# Values of ionisation energy, minimum direct gap, electron affinity and mean nearest-neighbour distance for films with (110) faces

Here you'll find 8 films with (110) faces. For each, the ionisation energy, minimum direct gap, electron affinity and mean nearest-neighbour distance were calculated with PBEsol in VASP 6.6.1.

```
crystal            crystal structure                     film  ionisation energy (eV)  minimum direct gap (eV)  electron affinity (eV)  mean nearest-neighbour distance (Å)
SiCO4(110)                    C222_1                    4.4 Å                     8.6                    6.430                    2.28                               1.4344
NaSi2N3(110)                  Cmc2_1                    9.5 Å                     4.5                    3.309                    1.40                               1.8080
TiO2(110)                   I4_1/amd                    4.0 Å                     6.0                    1.852                    4.17                               1.8248
GaN(110)                 zinc blende                    9.5 Å                     5.8                    1.661                    4.24                               1.9030
Rb2NiF6(110)                   Fm-3m                   11.9 Å                     7.7                    1.431                    6.28                               2.0337
In5Sb2P3(110)                      –  10 Å, Sb at the surface                     4.3                    0.441                    4.01                               2.5627
InSb(110)                          –  12 Å, Sb at the surface                     4.5                    0.595                    3.98                               2.8127
Sn4Pb2Te3Se3(110)               P2/m                   11.3 Å                     4.6                    0.216                    4.34                               2.8744
```

- There is a general tendency here: the mean nearest-neighbour distance is mostly smaller where the minimum direct gap is larger.
- InSb(110) doesn't follow this tendency: its minimum direct gap is larger than that of In5Sb2P3(110) (0.595 eV against 0.441 eV), yet its mean nearest-neighbour distance is larger (2.8127 Å against 2.5627 Å).
- At 2.8744 Å, the mean nearest-neighbour distance of Sn4Pb2Te3Se3(110) is the largest mean nearest-neighbour distance here. The smallest mean nearest-neighbour distance is that of SiCO4(110), at 1.4344 Å.